## Crystals that contain carbon: mean nearest-neighbour distance, density and formation energy

For 9 crystals that contain carbon, the table gives the mean nearest-neighbour distance, density and formation energy. These are calculated values, obtained with PET-MAD-S 1.6 in UPET. No calculation is behind the mean atomic mass. It is fixed by the composition given in the formula.

<table>
<tr><th>crystal</th><th>mean nearest-neighbour distance (Å)</th><th>mean atomic mass (u)</th><th>density (g/cm³)</th><th>formation energy (eV/atom)</th></tr>
<tr><td>Hg2C (antifluorite)</td><td>2.6063</td><td>138</td><td>12.59</td><td>1.62</td></tr>
<tr><td>Ge4Sn3C (P-43m)</td><td>2.2973</td><td>82</td><td>5.79</td><td>0.40</td></tr>
<tr><td>ZrHfC2 (Imma)</td><td>2.3361</td><td>73</td><td>9.50</td><td>−1.09</td></tr>
<tr><td>SnC (R3m)</td><td>2.1846</td><td>65</td><td>6.75</td><td>0.73</td></tr>
<tr><td>ZrNb2C3 (P-3m1)</td><td>2.2643</td><td>52</td><td>7.34</td><td>−0.83</td></tr>
<tr><td>NbSiC (P4/nmm)</td><td>1.9361</td><td>44</td><td>6.13</td><td>−0.16</td></tr>
<tr><td>Si4Ge3C (Cm)</td><td>2.1584</td><td>43</td><td>3.92</td><td>0.24</td></tr>
<tr><td>Sr2ZrCN4 (C2/m)</td><td>2.1102</td><td>42</td><td>5.04</td><td>0.15</td></tr>
<tr><td>VC (P6_3/mmc)</td><td>1.9867</td><td>31</td><td>4.98</td><td>−0.53</td></tr>
</table>

The mean nearest-neighbour distance mostly follows the mean atomic mass. Crystals whose mean atomic mass is higher generally show a larger mean nearest-neighbour distance. The trend does not hold for NbSiC compared with Sr2ZrCN4. Although NbSiC has the higher mean atomic mass, 44 u against 42 u, its mean nearest-neighbour distance of 1.9361 Å is smaller than the 2.1102 Å of Sr2ZrCN4.